Point defects in crystals that contain arsenic: calculated outward shift of the neighbours, gap between filled and empty levels and defect formation energy

I ran PBE calculations in VASP for 10 point defects in crystals that contain arsenic and collected their outward shift of the neighbours, gap between filled and empty levels and defect formation energy in the table below.

\begin{tabular}{lrrrrr}
\hline
crystal & crystal structure & defect & mean outward shift of neighbours (Å) & gap between filled and empty levels (eV) & defect formation energy (eV) \\
\hline
Al8As5P3 & Cm & As vacancy (site 1 of 5), cell of 31 atoms & -0.2 & 0.00 & 3.8 \\
Ga2SbAs & Pmm2 & Ga vacancy (next to 3 As and 1 Sb), cell of 23 atoms & -0.3 & 0.00 & 2.5 \\
Mg2ZnAsP & P3m1 & P vacancy, cell of 29 atoms & 0.0 & 0.00 & 2.7 \\
Al2SbAs & Cm & As vacancy (site 1 of 2), cell of 31 atoms & -0.2 & 0.00 & 3.6 \\
B2SbAs & R3m & As vacancy, cell of 27 atoms & 0.2 & 0.00 & 5.4 \\
GaInAsP & R3m & As-on-In antisite, cell of 28 atoms & 0.0 & 0.05 & 1.7 \\
Tl2SnAs2S6 & P-3 & S-on-Tl antisite, cell of 33 atoms & -0.1 & 0.26 & 1.9 \\
Al2In3As3P2 & R3m & In-on-Al antisite (next to 3 As and 1 P), cell of 30 atoms & 0.1 & 0.27 & 0.5 \\
Al5Ga3As8 & P3m1 & Ga-on-Al antisite (site 5 of 5), cell of 48 atoms & 0.0 & 0.80 & 0.3 \\
Al2Ga2AsP3 & Pmm2 & Ga-on-Al antisite, cell of 32 atoms & 0.0 & 1.37 & 0.4 \\
\hline
\end{tabular}

Sorting the table by defect formation energy puts most crystals in roughly the reverse order by gap between filled and empty levels, so a higher defect formation energy usually means a smaller gap between filled and empty levels. I find that the S-on-Tl antisite in Tl2SnAs2S6 and the As-on-In antisite in GaInAsP break the tendency. The S-on-Tl antisite in Tl2SnAs2S6 has the higher defect formation energy (1.9 eV to 1.7 eV), while its gap between filled and empty levels, 0.26 eV, is larger than that of the As-on-In antisite in GaInAsP, 0.05 eV. Crystals that contain gallium (4 of them) average 0.56 eV in gap between filled and empty levels, while the remaining ones average 0.09 eV. For the defects, which are neutral, the energies assume exchange of atoms with the pure elements.